The table below lists the surface energy and mean nearest-neighbour distance of 13 films with (110) faces that contain nickel, as I calculated them with MACE-MPA-0 in MACE 0.3.16.

```
crystal,crystal structure,film,surface energy (J/m²),mean nearest-neighbour distance (Å)
CoNi3B2(110),Fmm2,5.4 Å,2.8,2.0335
Al3NiCuIr(110),P4mm,8.4 Å,1.4,2.5009
CoNiCu(110),Imm2,10.1 Å,1.7,2.4516
FeNiB(110),Fmmm,5.3 Å,2.6,2.0781
AlNi(110),CsCl type,4.1 Å,1.7,2.4702
Fe5Ni4Pt(110),Pmmm,4.2 Å,1.8,2.4471
FeCoNi2B2(110),Fmm2,5.4 Å,2.7,2.0392
Al4Ni(110),I4/m,13.0 Å,0.5,2.5022
Al5NiAg2(110),Pmm2,7.0 Å,0.7,2.6175
Fe3NiB2(110),Fmm2,3.6 Å,2.5,2.0071
Fe3Co2Ni(110),P4/mmm,8.0 Å,2.3,2.4210
Ni(110),fcc,7.3 Å,3.2,2.3846
Ni3Sn4(110),C2/m,11.6 Å,1.0,2.5875
```

The mean nearest-neighbour distance ranges from 2.0071 Å for Fe3NiB2(110) to 2.6175 Å for Al5NiAg2(110). As a rule, the surface energy falls as the mean nearest-neighbour distance rises in this table, though not in every case. The tendency does not hold for Ni(110) and Fe3NiB2(110). The mean nearest-neighbour distance of Ni(110) is larger (2.3846 Å against 2.0071 Å), but its surface energy (3.2 J/m²) is higher than that of Fe3NiB2(110) (2.5 J/m²).